### Computed change in volume per atom and distance to the site's neighbours of point defects in crystals that contain titanium

The unnamed code was used to compute the change in volume per atom and distance to the site's neighbours of 14 point defects in crystals that contain titanium with r2SCAN. The table collects the results.

| crystal | crystal structure | defect | change in volume (%) | mean distance to neighbours (Å) |
|---|---|---|---|---|
| Ti4O5 | I4/m | 25% Cd | 14.69 | 2.264 |
| HfTi2VO8 | Cmm2 | Bi-doped, cell of 24 atoms | 10.59 | 2.291 |
| TiO2 | Pnma | 25% Sb | 5.51 | 2.014 |
| ZrTiSi2 | P2_1/m | 25% Al | 3.32 | 2.705 |
| TiTaNb2N4 | P3m1 | Sb-doped, cell of 32 atoms | 2.04 | 2.355 |
| SrTiO3 | P4/mmm | F-doped, +1.5% biaxial strain in the (001) plane, cell of 30 atoms | 0.86 | 2.102 |
| Ti2Pd | I4/mmm | Ag-doped, cell of 27 atoms | 0.80 | 2.765 |
| Zr3TiO8 | P-43m | 6.25% N | 0.71 | 1.880 |
| TiRu | CsCl type | Nb-doped, cell of 32 atoms | 0.56 | 2.672 |
| Ti2WMoSi4 | Pmm2 | 6.25% Ge, +1.5% biaxial strain in the (001) plane | 0.46 | 2.791 |
| TiAu | P4/nmm | 25% Ag | −0.10 | 2.992 |
| TiAl3 | Cu3Au type | Zn-doped, cell of 32 atoms | −0.38 | 2.788 |
| Ti2Rh | I4/mmm | V-doped, cell of 27 atoms | −0.80 | 2.867 |
| Ti2Al2RhIrRu2 | I4mm | Co-doped, cell of 32 atoms | −0.80 | 2.778 |

At the top for distance to the site's neighbours stands TiAu with 25% Ag, with 2.992 Å. At the bottom stands Zr3TiO8 with 6.25% N, with 1.880 Å. As a rule, the distance to the site's neighbours goes down as the change in volume per atom goes up. It is a tendency, not a law. Not every crystal fits. Bi-doped HfTi2VO8 has a larger change in volume per atom than Zr3TiO8 with 6.25% N, 10.59 % against 0.71 %. Yet its distance to the site's neighbours is larger, 2.291 Å against 1.880 Å. The 5 crystals that contain oxygen have a mean distance to the site's neighbours of 2.110 Å. The others average 2.746 Å.